**Surface energy, band gap, electron affinity and mean nearest-neighbour distance of films with (010) faces that contain phosphorus**

The table below lists the surface energy, band gap, electron affinity and mean nearest-neighbour distance of 10 films with (010) faces that contain phosphorus, which I calculated with PBEsol in GPAW.

```
crystal	crystal structure	film	surface energy (J/m²)	band gap (eV)	electron affinity (eV)	mean nearest-neighbour distance (Å)
AlIn2Sb2P(010)	Imm2	4.4 Å	0.5	0.590	4.003	2.574
In4AsP3(010)	Cm	8.4 Å	0.6	1.398	3.918	2.524
In3SbP2(010)	Imm2	12.9 Å	0.7	0.482	4.135	2.579
In6AsP5(010)	Cm	18.8 Å	0.7	0.794	4.299	2.537
AlIn3As2P2(010)	Cm	6.2 Å	0.7	0.428	4.760	2.478
Al2AsP(010)	Pmc2_1	20.4 Å	0.8	1.311	4.069	2.388
Ga4As3P(010)	Cm	6.0 Å	0.8	0.214	4.910	2.413
Al3As2P(010)	Imm2	11.9 Å	0.8	0.997	4.452	2.394
Al5InP6(010)	Cm	5.9 Å	1.0	0.450	5.201	2.361
Al2B3P5(010)	Cm	6.8 Å	1.1	0.687	4.800	2.019
```

Sorting the table by surface energy puts most crystals in a similar order by electron affinity, so a higher surface energy usually means a larger electron affinity. Not every crystal fits. Compared with AlIn3As2P2(010), Al2AsP(010) has a higher surface energy (0.8 J/m² versus 0.7 J/m²) but a smaller electron affinity (4.069 eV versus 4.760 eV). No crystal in the table exceeds Al5InP6(010) in electron affinity (5.201 eV), and none falls below In4AsP3(010) (3.918 eV).